This entry lists 9 crystals of two elements together with their maximum atomic spin moment, mean nearest-neighbour distance and density, which I obtained from PBE calculations in Quantum ESPRESSO. I did not calculate the mean atomic mass. It comes from the chemical formula alone.

| crystal | max. spin moment of an atom (μB) | mean atomic mass (u) | mean nearest-neighbour distance (Å) | density (g/cm³) |
|---|---|---|---|---|
| MnHg (CsCl type) | 3.9 | 128 | 2.861 | 11.768 |
| ZrCo (CsCl type) | 1.0 | 75 | 2.764 | 7.671 |
| CoAu (P4/mmm) | 1.9 | 128 | 2.733 | 14.547 |
| NiPt (I4_1/amd) | 0.8 | 127 | 2.644 | 15.716 |
| Ni7Cu (Fm-3m) | 0.7 | 59 | 2.494 | 8.974 |
| Co5Ir (Amm2) | 1.9 | 81 | 2.489 | 11.609 |
| FeNi3 (Fm-3m) | 2.9 | 58 | 2.442 | 8.590 |
| CoAs (Pnma) | 0.2 | 67 | 2.316 | 8.197 |
| NiO (R-3m) | 1.3 | 37 | 2.096 | 6.734 |

Where the mean atomic mass is higher, the mean nearest-neighbour distance tends to be larger too, with some exceptions. An exception I find is NiPt, whose mean atomic mass (127 u) is higher than that of ZrCo (75 u) while its mean nearest-neighbour distance (2.644 Å) is smaller than that of ZrCo (2.764 Å).